Table of point defects in crystals that contain sulfur with maximum atomic spin moment and gap between filled and empty levels

Below are maximum atomic spin moment and gap between filled and empty levels for 8 point defects in crystals that contain sulfur. All numbers come from our own rVV10 calculations in the unnamed code.

| crystal | crystal structure | defect | max. spin moment of an atom (μB) | gap between filled and empty levels (eV) |
|---|---|---|---|---|
| GaS | R-3m | Ge-doped, cell of 28 atoms | 0.12 | 0.00 |
| SnS2 | CdI2 type | 11.1% Li | 0.11 | 0.00 |
| ZrS3 | P2_1/m | 12.5% V, +2% biaxial strain in the (001) plane | 1.03 | 0.83 |
| MnSbS3 | R-3 | S-on-Sb antisite, cell of 30 atoms | 2.55 | 0.00 |
| S | P3_2 | close pair of Co dopants, cell of 27 atoms | 1.55 | 0.40 |
| Sb2S3 | Pnma | Cu-doped, cell of 40 atoms | 0.48 | 0.04 |
| Mo2TeSeS2 | P3m1 | Mo-on-Te antisite, cell of 24 atoms | 1.25 | 0.00 |
| SnPS3 | Pc | 25% Al | 0.25 | 0.39 |

The gap between filled and empty levels does not follow the maximum atomic spin moment in any clear way here.